Density and formation energy of crystals of space group Cm that contain sulfur

The table below gives the calculated density and formation energy of 13 crystals of space group Cm that contain sulfur, obtained with WC in SIESTA. The mean atomic mass follows from the formula alone and needs no calculation.

| crystal | mean atomic mass (u) | density (g/cm³) | formation energy (eV/atom) |
|---|---|---|---|
| Ge3TeSeS | 76.1 | 5.4 | -0.241 |
| Hg5SeS4 | 121.0 | 7.6 | -0.297 |
| Zn4Hg4Se3S5 | 91.3 | 6.6 | -0.557 |
| GaCd2CuS4 | 60.8 | 4.6 | -0.560 |
| Cd2SeS | 84.0 | 5.2 | -0.599 |
| Zn4HgSe2S3 | 71.6 | 5.4 | -0.615 |
| Cd5SeS4 | 76.9 | 5.0 | -0.635 |
| ZnCd2HgS4 | 77.4 | 5.5 | -0.675 |
| Zn3CdS4 | 54.6 | 4.3 | -0.763 |
| Zn5SeS4 | 53.4 | 4.4 | -0.776 |
| Mg3Hg3Se2S4 | 80.1 | 6.6 | -0.937 |
| Mg3CdSe2S2 | 50.9 | 3.3 | -1.166 |
| Mg5SeS4 | 32.9 | 2.3 | -1.419 |

In most cases a crystal with a higher mean atomic mass also has a higher density. One exception is Cd2SeS, whose mean atomic mass of 84.0 u is higher than the 77.4 u of ZnCd2HgS4, whilst its density, 5.2 g/cm³, is lower than 5.5 g/cm³.

Cd2SeS has heavier atoms than ZnCd2HgS4, but at 26.633 Å³ per atom against 23.211 Å³ they are spread out enough to make it the less dense crystal. Hg5SeS4 has the highest density in the table (7.6 g/cm³), and Mg5SeS4 the lowest density (2.3 g/cm³).